Crystals of three elements: calculated Debye temperature, minimum optical phonon frequency, volume per atom and density

For 19 crystals of three elements, the Debye temperature, minimum optical phonon frequency, volume per atom and density were calculated with PET-MAD-S 1.6 using UPET, and the results are collected in the following table.

```
crystal    structure  elastic Debye temperature (K)  min. optical phonon at Γ (cm⁻¹)  volume per atom (Å³)  density (g/cm³)
NaGaS2         I-42d                         227.34                            87.98                  22.8             2.86
Y3ScP4         Pm-3m                         452.64                            96.01                  22.0             4.10
TiVSi2          R-3m                         506.14                           231.49                  15.2             4.23
NaAlGa3       P6/mmm                         200.63                            60.13                  19.4             4.43
YAl4N5          R-3m                         892.22                           121.39                   9.5             4.67
CaCuN       P6_3/mmc                         453.22                           119.97                  13.4             4.86
In3Sb2As        Imm2                         203.20                            45.57                  32.6             5.62
Zn3Cd4Te7       Imm2                         180.59                            25.24                  32.2             5.67
TaNbSe8         P422                         269.52                            75.02                  23.0             6.54
TiMoC          I-4m2                         556.04                           143.20                  12.9             6.71
LiIn2Rh      Heusler                         281.34                           138.36                  16.8             8.37
Cu3AuSn4        Pmma                         215.88                            25.89                  19.9             9.00
HfNbGe4         F222                         405.07                            92.58                  16.8             9.27
HfNbN2            Cm                         504.60                            98.98                  11.3            11.03
InCuAu          Imma                         172.14                           -42.01                  17.4            11.91
AlW3C2      P6_3/mmc                         431.19                            41.48                  12.4            13.49
RuWC             R3m                         437.93                           152.76                  11.6            14.18
TaW2Mo3       P4/mmm                         346.06                            84.24                  16.2            14.31
TiTaW2          Pmmm                         256.18                           113.48                  16.5            15.03
```

On the whole, the minimum optical phonon frequency follows the Debye temperature, with crystals of higher Debye temperature mostly showing a higher minimum optical phonon frequency. The trend does not hold for every pair. For Y3ScP4 the Debye temperature is 452.64 K, higher than the 281.34 K of LiIn2Rh, but the minimum optical phonon frequency of Y3ScP4 is 96.01 cm⁻¹, which is lower than the 138.36 cm⁻¹ found for LiIn2Rh.

The Debye temperature ranges from 172.14 K for InCuAu to 892.22 K for YAl4N5. Taking the 3 crystals that contain nitrogen as one group, their mean Debye temperature comes to 616.68 K, against 321.37 K for all other crystals in the table.

In the table of phonon frequencies, a negative value stands for an imaginary frequency. Such a mode indicates that the structure is not stable in this form.